**Longitudinal speed of sound and elastic constant C11 for crystals that contain cadmium**

Below are 15 crystals that contain cadmium with their longitudinal speed of sound and elastic constant C11. All values come from Stillinger-Weber calculations run in LAMMPS.

| crystal | longitudinal speed of sound (km/s) | C11 (GPa) |
|---|---|---|
| Cd3TeS2 (P3m1) | 4.193 | 92.76 |
| Cd6Se5S (P3m1) | 4.190 | 100.29 |
| ZnCd2HgS4 (P-4m2) | 4.522 | 123.14 |
| Zn2CdHgSe2S2 (P3m1) | 4.415 | 114.03 |
| Cd5Se2S3 (I-4m2) | 4.529 | 109.76 |
| Cd2TeS (I-42d) | 3.942 | 79.56 |
| Zn3CdTeS3 (P3m1) | 5.509 | 165.46 |
| Cd3Hg3SeS5 (P3m1) | 4.015 | 106.20 |
| Cd4HgSe5 (I-4m2) | 3.817 | 93.90 |
| Cd3Hg2Te3Se2 (R3m) | 3.279 | 75.24 |
| Cd5Te2SeS2 (R3m) | 3.919 | 83.80 |
| Zn2Cd4Se5S (P3m1) | 4.305 | 110.84 |
| Zn2CdHgS4 (P3m1) | 4.879 | 133.82 |
| Cd4TeSe2S (P3m1) | 3.976 | 87.91 |
| Zn2Cd2TeS3 (P3m1) | 5.073 | 142.73 |

The elastic constant C11 and the longitudinal speed of sound tend to rise together: where the elastic constant C11 is higher, the longitudinal speed of sound is usually higher. The tendency does not hold for Zn2CdHgSe2S2 and Cd5Se2S3. With an elastic constant C11 of 114.03 GPa against 109.76 GPa, Zn2CdHgSe2S2 still has a longitudinal speed of sound of 4.415 km/s, which is lower than the 4.529 km/s of Cd5Se2S3. Likewise, Cd3Hg3SeS5 has a higher elastic constant C11 than Cd3TeS2 (106.20 GPa against 92.76 GPa) but a longitudinal speed of sound that is lower (4.015 km/s against 4.193 km/s). Crystals that contain zinc (6 of them) average 4.784 km/s in longitudinal speed of sound, compared with 3.984 km/s for the remaining entries. Across the table the longitudinal speed of sound ranges from 3.279 km/s for Cd3Hg2Te3Se2 to 5.509 km/s for Zn3CdTeS3.